The table lists the defect formation energy and density of states near the Fermi level of 9 point defects in crystals that contain niobium, as calculated with LDA in VASP 6.6.1.

```
crystal     crystal structure                                                                        defect  defect formation energy (eV)  DOS within 0.4 eV of the Fermi level (states/eV per atom)
TiNbCo4                 F-43m                                           Co-on-Ti antisite, cell of 24 atoms                         0.923                                                       1.42
Ti4NbIr2Re               R-3m                                           Re-on-Ir antisite, cell of 32 atoms                         1.307                                                       0.69
Nb3Sb                P4_2/mmc  Nb-on-Sb antisite, −2.4% biaxial strain in the (001) plane, cell of 32 atoms                         0.165                                                       0.64
Ti3NbSi4                 Pmmm                                           Si-on-Nb antisite, cell of 32 atoms                         1.011                                                       0.58
NbSi2                  I4/mmm                                                  Si vacancy, cell of 26 atoms                         3.187                                                       0.42
NbW2MoSi8                P2/m                     Si vacancy (next to 2 Nb, 5 Si and 3 W), cell of 23 atoms                         3.315                                                       0.40
Sr2TiNbO6              P4/mmm                                    O vacancy (next to 2 Nb), cell of 29 atoms                         6.809                                                       0.27
Hf3TaNb2N6               P3m1                                    Hf vacancy (site 3 of 3), cell of 47 atoms                         3.042                                                       0.23
TaNbN2                  P-6m2                                                   N vacancy, cell of 35 atoms                         5.407                                                       0.20
```

In general, the defect formation energy is lower where the density of states near the Fermi level is higher. Not all crystals follow this pattern. For the Si vacancy in NbW2MoSi8, the density of states near the Fermi level is 0.40 states/eV per atom and thus higher than the 0.23 states/eV per atom of the Hf vacancy in Hf3TaNb2N6, while the defect formation energy of the Si vacancy in NbW2MoSi8 (3.315 eV) is higher than that of the Hf vacancy in Hf3TaNb2N6 (3.042 eV). The defect formation energy is highest for the O vacancy in Sr2TiNbO6 and lowest for the Nb-on-Sb antisite in Nb3Sb, with values of 6.809 eV and 0.165 eV respectively. Neutral defects are assumed throughout, with energies for atoms exchanged with the pure elements.